Below, the table shows the volume per atom, formation energy and density of 20 crystals of space group R-3m that contain nitrogen, as we calculate them with MACE-MPA-0 in MACE.

| crystal | volume per atom (Å³) | formation energy (eV/atom) | density (g/cm³) |
|---|---|---|---|
| ZrSi5N8 | 9.4 | −0.8291 | 4.33 |
| YAl3N4 | 10.0 | −1.1683 | 4.71 |
| Sc6InN7 | 11.7 | −1.6316 | 4.88 |
| NaLi3Nb4N8 | 11.2 | −0.8522 | 4.91 |
| MgGa2N2 | 11.9 | −0.4463 | 5.34 |
| Y2ScGaN4 | 12.6 | −1.3042 | 5.74 |
| Ti4NbN5 | 9.8 | −1.6285 | 6.01 |
| Ti4MoN5 | 9.7 | −1.4570 | 6.12 |
| MgIn2N2 | 15.1 | −0.2049 | 6.20 |
| YGaN2 | 12.2 | −0.7869 | 6.36 |
| VMnN2 | 8.4 | −0.6018 | 6.65 |
| YGa3N4 | 10.9 | −0.3411 | 6.73 |
| Zr3TiN4 | 11.6 | −1.7173 | 6.76 |
| V4MoN5 | 8.9 | −0.8655 | 6.89 |
| VCoN2 | 8.2 | −0.2994 | 6.94 |
| Zr2TiNb2N5 | 11.2 | −1.4316 | 7.22 |
| YIn3N4 | 13.5 | −0.2228 | 7.51 |
| Nb4CrN5 | 10.5 | −0.8374 | 7.84 |
| Hf5SnN8 | 13.2 | −1.3231 | 10.07 |
| Hf3TiN4 | 11.2 | −1.7979 | 11.88 |

In this table, the volume per atom and the density show no clear relation. A crystal's density equals its mean atomic mass over its volume per atom. The factor 1.6605 converts u per Å³ into g/cm³. The largest volume per atom we find is that of MgIn2N2, 15.1 Å³, and the smallest volume per atom is that of VCoN2, 8.2 Å³. Averaged over the 3 crystals that contain vanadium, the volume per atom is 8.5 Å³. For the remaining crystals, the mean is 11.5 Å³.

Some of these crystals exist only on paper, and calculations like these do not reveal whether all of them can be made.